For 15 crystals of two elements, the net spin moments per atom given here come from PBE calculations run in PySCF 2.15.1. Mean atomic masses are taken from the formulas, not from the calculations.

```
crystal             net moment per atom (μB)  mean atomic mass (u)
EuTe (rock salt)                       3.500                139.78
MnPt3 (Cu3Au type)                     1.108                160.04
DyGa2 (P6/mmm)                         1.720                100.65
NdO (rock salt)                        1.796                 80.12
HoB2 (P6/mmm)                          1.354                 62.18
MnTe (NiAs type)                       2.115                 91.27
GdN (rock salt)                        3.500                 85.63
EuS (rock salt)                        3.500                 92.01
FeSn (P6/mmm)                          0.000                 87.28
FeMo (CsCl type)                       1.002                 75.90
ErAs (rock salt)                       1.413                121.09
CoRh (P4/mmm)                          1.179                 80.92
MnSe (NiAs type)                       2.234                 66.95
FeNi3 (Cu3Au type)                     1.232                 57.98
ErS (rock salt)                        1.181                 99.66
```

In this set, mean atomic masses and net spin moments per atom vary without any clear connection.